### Calculated defect formation energy, outward shift of the neighbours and maximum shift of a host atom of strontium vacancies

The defect formation energy, outward shift of the neighbours and maximum shift of a host atom given here for 7 strontium vacancies are calculated values, obtained with PBEsol in VASP.

| crystal | crystal structure | defect | defect formation energy (eV) | mean outward shift of neighbours (Å) | max. shift of a host atom (Å) |
|---|---|---|---|---|---|
| SrZn2Sb2 | P-3m1 | Sr vacancy, cell of 29 atoms | 3.296 | −0.113 | 0.11 |
| NaSrAs | P-62m | Sr vacancy, cell of 26 atoms | 3.788 | −0.033 | 0.53 |
| SrAg2 | Imma | Sr vacancy, cell of 23 atoms | 2.509 | −0.027 | 0.12 |
| SrSi2 | Pnma | Sr vacancy (9-fold site), cell of 23 atoms | 3.147 | −0.026 | 0.15 |
| Sr2HfTiO6 | I4/m | Sr vacancy, cell of 29 atoms | 8.918 | 0.063 | 0.33 |
| BaSr7Ti8O24 | Pm-3m | Sr vacancy (site 3 of 3), cell of 39 atoms | 8.768 | 0.078 | 0.08 |
| Sr3Te2Se | P-6m2 | Sr vacancy (next to 3 Se and 3 Te), cell of 23 atoms | 5.788 | 0.114 | 0.51 |

In the present data, the maximum shift of a host atom and the defect formation energy are not related in any evident way. Among the crystals listed, the Sr vacancy in NaSrAs has the largest maximum shift of a host atom, at 0.53 Å, and the Sr vacancy in BaSr7Ti8O24 the smallest, at 0.08 Å.

All defects are taken as neutral. Their energies are given for atoms exchanged with the pure elements.